Calculated longitudinal speed of sound, net spin moment per atom, shear modulus and mean nearest-neighbour distance of crystals of three elements

For 8 crystals of three elements, the table gives the longitudinal speed of sound, net spin moment per atom, shear modulus and mean nearest-neighbour distance as calculated with r2SCAN in the unnamed plane-wave code.

```
crystal,structure,longitudinal speed of sound (km/s),net moment per atom (μB),shear modulus (GPa),mean nearest-neighbour distance (Å)
BaRuO3,cubic perovskite,6.49,0.5,102.1,2.1772
Mn2SiGe,P2_1,6.14,1.1,91.3,2.3706
HfNiO3,R-3,5.79,0.4,75.8,2.0323
CrPdPt3,Cm,4.30,0.6,67.3,2.7487
Sc2GaCo,P4/mmm,5.55,0.2,53.4,2.7858
CsCrS2,R-3m,4.87,0.8,36.4,2.7058
Rb3Mo2Cl9,P6_3/mmc,2.75,0.3,7.6,2.6478
Rb3Cr2Cl9,P6_3/mmc,2.86,0.4,7.5,2.5724
```

In the table, the highest longitudinal speed of sound belongs to BaRuO3 (6.49 km/s) and the lowest longitudinal speed of sound to Rb3Mo2Cl9 (2.75 km/s). A higher longitudinal speed of sound mostly goes with a higher shear modulus. Sc2GaCo runs against this tendency: its longitudinal speed of sound is higher than that of CrPdPt3 (5.55 km/s vs. 4.30 km/s), but its shear modulus is lower (53.4 GPa vs. 67.3 GPa). Crystals that contain chromium (3 in the table) average 4.01 km/s in longitudinal speed of sound, the others 5.34 km/s.